The table below lists 11 films that contain magnesium with their electron affinity and band gap, all calculated with HSE06@PBE in GPAW 26.7.0. All structures had first been relaxed with PBE, and the calculations were then done on those structures.

| crystal | crystal structure | film | electron affinity (eV) | band gap (eV) |
|---|---|---|---|---|
| MgF2(001) | rutile | 4.6 Å | 1.70 | 7.757 |
| KMgAs(100) | P4/nmm | 6.9 Å | 2.87 | 1.120 |
| LiMgP(10-10) | P-62m | 11.3 Å | 2.89 | 1.350 |
| Mg2ZnSi3N6(010) | Cm | 13.8 Å | 2.99 | 2.510 |
| MgSe(110) | rock salt | 3.9 Å | 3.34 | 2.607 |
| MgZn3Se2S2(11-20) | P3m1 | 10.0 Å | 3.42 | 3.133 |
| MgZn2SeS2(100) | I-4m2 | 8.0 Å | 3.43 | 3.309 |
| SrMg2Bi2(11-20) | P-3m1 | 7.3 Å | 3.44 | 0.980 |
| MgCdTe2(11-20) | R3m | 9.3 Å | 3.51 | 2.522 |
| MgTa2O6(001) | P4_2/mnm | 13.9 Å | 4.07 | 4.734 |
| MgHg2SeS2(11-20) | P3m1 | 8.5 Å | 4.43 | 2.033 |

The electron affinity does not follow the band gap in any clear way across this table. MgHg2SeS2(11-20) has the largest electron affinity of the table, 4.43 eV. At the other end is MgF2(001), with 1.70 eV.